Table of change in volume per atom and distance to the site's neighbours: iron-doped crystals

The table lists the change in volume per atom and distance to the site's neighbours of 8 iron-doped crystals, calculated with EAM in LAMMPS 22 Jul 2025.

| crystal | crystal structure | defect | change in volume (%) | mean distance to neighbours (Å) |
|---|---|---|---|---|
| Au | fcc | Fe-doped, cell of 27 atoms | -1.345 | 2.8345 |
| TiPt3 | Cu3Au type | Fe-doped, cell of 32 atoms | -0.998 | 2.7526 |
| W2Mo | I4/mmm | Fe-doped, cell of 27 atoms | -0.808 | 2.7076 |
| Pd | fcc | Fe-doped, cell of 27 atoms | -0.739 | 2.7229 |
| Co13Pt3 | P-6m2 | Fe-doped, cell of 48 atoms | -0.672 | 2.5178 |
| ZrCo2 | cubic Laves | Fe-doped, cell of 24 atoms | -0.128 | 2.4441 |
| TaCo2 | cubic Laves | Fe-doped, cell of 24 atoms | -0.003 | 2.3950 |
| CoCu | NiAs type | Fe-doped, cell of 36 atoms | 0.006 | 2.5157 |

Crystals with a larger change in volume per atom mostly have a smaller distance to the site's neighbours. Compare Fe-doped Pd with Fe-doped W2Mo: the change in volume per atom is -0.739 % against -0.808 %, while the distance to the site's neighbours is 2.7229 Å against 2.7076 Å, so Fe-doped Pd has the larger distance to the site's neighbours despite the larger change in volume per atom.

For the rest of the table the mean change in volume per atom is -0.973 %, compared with -0.199 % for the 4 crystals that contain cobalt. Of all entries, Fe-doped CoCu reaches the largest change in volume per atom (0.006 %) and Fe-doped Au the smallest (-1.345 %).